Calculated volume per atom and density for crystals that contain aluminium

We consider 18 crystals that contain aluminium. Their volume per atom and density were computed in VASP at the PBE level and are listed below. The mean atomic mass in the table was not computed. It is fixed by the chemical formula.

| crystal | volume per atom (Å³) | mean atomic mass (u) | density (g/cm³) |
|---|---|---|---|
| AlH3 (R-3c) | 8.5 | 7.5 | 1.46 |
| AlO4 (F-43m) | 9.3 | 18.2 | 3.23 |
| TaAlO4 (Cmmm) | 10.6 | 45.3 | 7.09 |
| AlBiO3 (R3c) | 11.4 | 56.8 | 8.26 |
| Al3FeCo2 (P4/mmm) | 11.7 | 42.4 | 6.04 |
| BeAl (WC type) | 12.8 | 18.0 | 2.33 |
| Li2AlO (Cmmm) | 14.9 | 14.2 | 1.59 |
| TaAl2 (P6/mmm) | 16.2 | 78.3 | 8.01 |
| ScAl5 (P-6m2) | 18.0 | 30.0 | 2.76 |
| GaAl3As4 (Pm-3m) | 18.9 | 56.3 | 4.94 |
| Al3Cl (P4/mmm) | 19.0 | 29.1 | 2.55 |
| Mg3Al3Pd2 (Pm-3m) | 20.3 | 45.8 | 3.75 |
| BeAlS3 (P6/mmm) | 20.8 | 26.4 | 2.11 |
| Lu2Al3S (P6/mmm) | 22.5 | 77.2 | 5.69 |
| AlSn (WC type) | 25.2 | 72.8 | 4.79 |
| Al2GaSb3 (P6/mmm) | 28.5 | 81.5 | 4.75 |
| HoAl3Br (R-3m) | 30.7 | 65.2 | 3.53 |
| Al3InSb4 (P1) | 31.7 | 85.4 | 4.47 |

The density reaches its maximum for AlBiO3 and its minimum for AlH3. The two values are 8.26 g/cm³ and 1.46 g/cm³. Crystals with a higher mean atomic mass tend to have a higher density as well. The rule is not strict. Not every pair follows this. Al3InSb4 has a mean atomic mass of 85.4 u, and TaAlO4 one of 45.3 u. The density of Al3InSb4 is lower, however, at 4.47 g/cm³ compared with 7.09 g/cm³. For Al3InSb4, the volume per atom is 31.7 Å³. For TaAlO4, it is 10.6 Å³. This difference outweighs the heavier atoms of Al3InSb4. As a result, Al3InSb4 is the less dense crystal. A similar mean atomic mass does not imply a similar density. For TaAlO4 the values are 45.3 u and 7.09 g/cm³. For Mg3Al3Pd2 they are 45.8 u and 3.75 g/cm³.